Computed effective electron mass and formation energy for a set of crystals of space group P4mm

What follows is a table of effective electron mass and formation energy for 16 crystals of space group P4mm, computed with VASP 6.6.1 at the r2SCAN level.

```
crystal       electron mass (mₑ)  formation energy (eV/atom)
LaLuCu2Te2O2               1.454                      -2.023
NaZr2BiO6                  1.003                      -2.812
CaZrO3                     0.677                      -3.512
BaTiO3                     0.668                      -3.455
Ba2TiSnO6                  0.518                      -2.957
BaTaNO2                    0.513                      -2.647
SnPbBr2F2                  0.419                      -1.795
CsTlICl                    0.391                      -1.526
ZrSnPb2O6                  0.357                      -2.186
ZrHfPb2O6                  0.329                      -2.800
HfPbO3                     0.320                      -2.877
NaPb2BiO6                  0.292                      -1.119
CaZrPb2O6                  0.285                      -2.271
SrCd2AsP                   0.246                      -0.603
BaCd2AsP                   0.239                      -0.643
K2Cu2TeSe                  0.168                      -0.670
```

As a rule, though not without exceptions, the crystals whose effective electron mass is larger are those whose formation energy is lower. An example that runs the other way is LaLuCu2Te2O2, whose effective electron mass of 1.454 mₑ is larger than the 0.320 mₑ of HfPbO3, while its formation energy, -2.023 eV/atom, is higher than the -2.877 eV/atom found for HfPbO3. The crystals CsTlICl and CaZrPb2O6 likewise depart from the tendency. Although CsTlICl has the larger effective electron mass of the two, 0.391 mₑ against 0.285 mₑ for CaZrPb2O6, it shows the higher formation energy, -1.526 eV/atom against -2.271 eV/atom. Among the crystals listed, the largest effective electron mass belongs to LaLuCu2Te2O2 (1.454 mₑ) and the smallest effective electron mass to K2Cu2TeSe (0.168 mₑ). Splitting the table into the 11 crystals that contain oxygen and all others gives mean effective electron masses of 0.583 mₑ and 0.293 mₑ, respectively.